### Table of maximum atomic spin moment and maximum gap near the Fermi level for point defects in crystals that contain oxygen

Below, the maximum atomic spin moment and maximum gap near the Fermi level are listed for 14 point defects in crystals that contain oxygen. These values were obtained from calculations with HSE06 in VASP 6.6.1. All structures used here had first been relaxed with r2SCAN.

```
crystal     crystal structure                        defect  max. spin moment of an atom (μB)  max. gap near the Fermi level (eV)
Cu2O                    Pn-3m    Bi-doped, cell of 24 atoms                              0.53                                0.37
SiO2                   P3_221                      4.17% Li                              0.71                                4.81
LiLa2FeO6                 R-3    Sc-doped, cell of 40 atoms                              2.81                                2.36
GeO2                 P4_12_12  Ge vacancy, cell of 23 atoms                              0.88                                2.71
Bi2O3                    P31c    Ge-doped, cell of 40 atoms                              0.32                                1.80
ZrO2                 P4_2/nmc     W-doped, cell of 24 atoms                              1.59                                2.61
LiNbO3                    R3c  Li vacancy, cell of 39 atoms                              0.20                                4.13
In2CdO4                spinel                        25% Mg                              0.13                                2.26
ThO2                     Pnma  Th vacancy, cell of 23 atoms                              0.74                                2.96
Ta2O5                    Cmmm                      12.5% Pd                              0.33                                1.32
SnO2                   rutile                      3.12% As                              0.44                                1.08
HfSiO4               I4_1/amd                        25% Na                              0.44                                4.36
Ba2ZnGe2O7            P-42_1m  Ba vacancy, cell of 23 atoms                              0.28                                3.98
MgZnO2                  P-6m2                         25% N                              0.54                                2.08
```

Of all crystals listed, SiO2 with 4.17% Li has the largest maximum gap near the Fermi level, at 4.81 eV, and Bi-doped Cu2O the smallest, at 0.37 eV. Within this table, the maximum gap near the Fermi level gives no clear indication of the maximum atomic spin moment.